Mean nearest-neighbour distance, maximum zone-centre phonon frequency without LO shift, density of states near the Fermi level and basal-plane product of resistivity and mean free path of crystals that contain gold

This table holds the mean nearest-neighbour distance, maximum zone-centre phonon frequency without LO shift, density of states near the Fermi level and basal-plane product of resistivity and mean free path that I calculated for 12 crystals that contain gold. The calculations were done with r2SCAN in the unnamed code.

| crystal | structure | mean nearest-neighbour distance (Å) | max. phonon at Γ, no LO shift (cm⁻¹) | DOS within 0.2 eV of the Fermi level (states/eV per atom) | basal-plane product of resistivity and mean free path (×10⁻¹⁶ Ω m²) |
|---|---|---|---|---|---|
| La2CuAu | P4/mmm | 3.20 | 112.16 | 0.829 | 11.01 |
| CuAuPd2 | P3m1 | 2.67 | 231.31 | 0.676 | 7.48 |
| In2CuAu | P-3m1 | 2.67 | 201.01 | 0.417 | 8.58 |
| Cu2AuSn | P3m1 | 2.60 | 215.51 | 0.351 | 8.32 |
| MgAuSn | P6_3mc | 2.75 | 219.90 | 0.326 | 12.75 |
| InAu2Sb | P-6m2 | 2.82 | 156.50 | 0.324 | 12.27 |
| Au3Pd | I4/mmm | 2.86 | 164.80 | 0.299 | 10.37 |
| InAgAuPd | P3m1 | 2.72 | 185.07 | 0.285 | 13.31 |
| Au5Sn | R32 | 2.93 | 132.62 | 0.264 | 11.23 |
| AlCuAu2 | I-4m2 | 2.70 | 219.04 | 0.237 | 10.60 |
| InAg2Au | P3m1 | 2.91 | 155.63 | 0.208 | 13.11 |
| InAuPd2 | P4/mmm | 2.84 | 178.17 | 0.173 | 28.27 |

The basal-plane product of resistivity and mean free path and the density of states near the Fermi level tend to move in opposite directions: a larger basal-plane product of resistivity and mean free path usually comes with a lower density of states near the Fermi level. MgAuSn and AlCuAu2 are an exception. MgAuSn has the larger basal-plane product of resistivity and mean free path (12.75 ×10⁻¹⁶ Ω m² against 10.60 ×10⁻¹⁶ Ω m²). Yet its density of states near the Fermi level is higher, at 0.326 states/eV per atom against 0.237 states/eV per atom. Averaged over the 5 crystals that contain copper, the basal-plane product of resistivity and mean free path is 9.20 ×10⁻¹⁶ Ω m², against 14.47 ×10⁻¹⁶ Ω m² for the remaining ones. I find the largest basal-plane product of resistivity and mean free path for InAuPd2 (28.27 ×10⁻¹⁶ Ω m²) and the smallest for CuAuPd2 (7.48 ×10⁻¹⁶ Ω m²).